**Crystals of three elements: calculated density and minimum optical phonon frequency**

We calculated the density and minimum optical phonon frequency of 12 crystals of three elements with MACE-MPA-0 in MACE. The results are collected in the table below. Unlike the other columns, the mean atomic mass is fixed by the formula and needs no calculation.

| crystal | structure | density (g/cm³) | min. optical phonon at Γ (cm⁻¹) | mean atomic mass (u) |
|---|---|---|---|---|
| Ca2Ir2O5 | P4/mmm | 7.6 | -260 | 61 |
| La3AlO6 | P3m1 | 6.1 | -221 | 54 |
| HfV3O8 | P-4m2 | 6.4 | -128 | 38 |
| PdPtGe2 | Pmc2_1 | 11.1 | 54 | 112 |
| TaAl3Rh2 | P4mm | 8.8 | 91 | 78 |
| In2Fe4Co | R-3m | 8.5 | 96 | 73 |
| Nb2FeRu | P4/mmm | 9.3 | 101 | 86 |
| Nb3NiSi4 | Pm | 6.4 | 105 | 56 |
| CuRu2Sn | Heusler | 10.6 | 134 | 96 |
| TiNiSi4 | R-3m | 4.1 | 143 | 36 |
| TiNi2Ag | Heusler | 8.2 | 145 | 68 |
| VSi4C5 | Imm2 | 3.4 | 161 | 22 |

Of all crystals in the table, PdPtGe2 has the highest density and VSi4C5 the lowest. The table shows a tendency for the density to increase with the mean atomic mass. Some crystals do not fit this tendency. La3AlO6 and HfV3O8 do not follow this tendency. La3AlO6 has the higher mean atomic mass (54 u against 38 u), but its density is lower (6.1 g/cm³ against 6.4 g/cm³). Why is La3AlO6 less dense than HfV3O8? Its atoms take up more room, with a volume per atom of 14.75 Å³ compared with 9.95 Å³. Since density is the mean atomic mass divided by the volume per atom, this outweighs the heavier atoms of La3AlO6. If we take the 3 crystals that contain silicon, their average density is 4.6 g/cm³. The remaining crystals average 8.5 g/cm³.

When a phonon frequency in the table is negative, read it as imaginary. A structure with imaginary frequencies is not stable in the form in which it was computed.